**Results for crystals that contain hafnium: effective electron masses**

The table below lists the effective electron masses of 16 crystals that contain hafnium, calculated with r2SCAN in VASP 6.6.1. Before these calculations, all structures were relaxed with PBEsol. The mean atomic mass in the table is not a calculated result but follows directly from the chemical formula.

```
crystal        structure  mean atomic mass (u)  electron mass (mₑ)
HfSiGeSnO8           I-4                 43.83                0.38
HfTiO4              C2/m                 48.39                0.90
Zr2HfO6               C2                 50.77                0.62
ZrHf3O8            I-42m                 62.89                0.87
ZrHfO4              R-3m                 55.62                0.93
ZrHf2SnO8           Pmm2                 57.91                0.47
HfZnGeSnO6            R3                 53.12                0.62
Ba3HfSn2O9          Cmmm                 64.79                0.32
ZrHf2Si4SnO16      P-4m2                 38.97                0.63
ZrHfO4                Pc                 55.62                1.46
ZrHfSn2O8            I-4                 52.93                0.45
HfSi2SnO8          I-4m2                 40.11                0.44
HfSi2SnO8             Pm                 40.11                0.53
HfO2              P2_1/c                 70.16                1.35
LaScHf2O7           C2/c                 59.35                0.58
Sr3Hf2SnO9         P-3m1                 58.84                0.54
```

The effective electron mass ranges from 0.32 mₑ for Ba3HfSn2O9 to 1.46 mₑ for ZrHfO4 (Pc). The values in the table reveal no clear connection between effective electron mass and mean atomic mass.

A mean effective electron mass of 0.49 mₑ is found for the 9 crystals that contain tin, compared with 0.96 mₑ for the rest. The mean atomic mass of HfZnGeSnO6 is 53.12 u and that of ZrHf2Si4SnO16 is 38.97 u, a clear difference, even though their effective electron mass is nearly equal at 0.62 mₑ and 0.63 mₑ.